We calculated the longitudinal speed of sound and c-axis thermal expansion coefficient at 300 K for 13 crystals that contain aluminium with PBEsol in VASP 6.6.1. The results are given in the table.

| crystal | structure | longitudinal speed of sound (km/s) | c-axis thermal expansion coefficient at 300 K (×10⁻⁶/K) |
|---|---|---|---|
| TaAl3 | P4/mmm | 5.1 | 12.63 |
| Al4SbAs3 | P3m1 | 5.4 | 3.02 |
| TiAlCu | P3m1 | 5.8 | 2.18 |
| AlBAs2 | R3m | 6.3 | 3.18 |
| Al2AsP | R-3m | 6.5 | 9.86 |
| TiAlRhRu | P4mm | 6.6 | 7.80 |
| TiAlRu2 | P4/mmm | 6.6 | 7.42 |
| CaAlSiH | P3m1 | 6.8 | 28.75 |
| InAlN2 | P3m1 | 6.9 | 2.34 |
| AlIn2N3 | P-3m1 | 6.9 | 9.70 |
| Y2ScAlN4 | R-3m | 8.1 | 8.70 |
| VAl3 | I4/mmm | 8.4 | 10.77 |
| AlBPN | R3m | 10.4 | 2.66 |

The c-axis thermal expansion coefficient at 300 K did not follow the longitudinal speed of sound in any clear way here. The crystals CaAlSiH and AlIn2N3 had nearly the same longitudinal speed of sound, 6.8 km/s and 6.9 km/s, but clearly different c-axis thermal expansion coefficients at 300 K, 28.75 ×10⁻⁶/K and 9.70 ×10⁻⁶/K. Of all entries, CaAlSiH had the largest c-axis thermal expansion coefficient at 300 K (28.75 ×10⁻⁶/K) and TiAlCu the smallest c-axis thermal expansion coefficient at 300 K (2.18 ×10⁻⁶/K).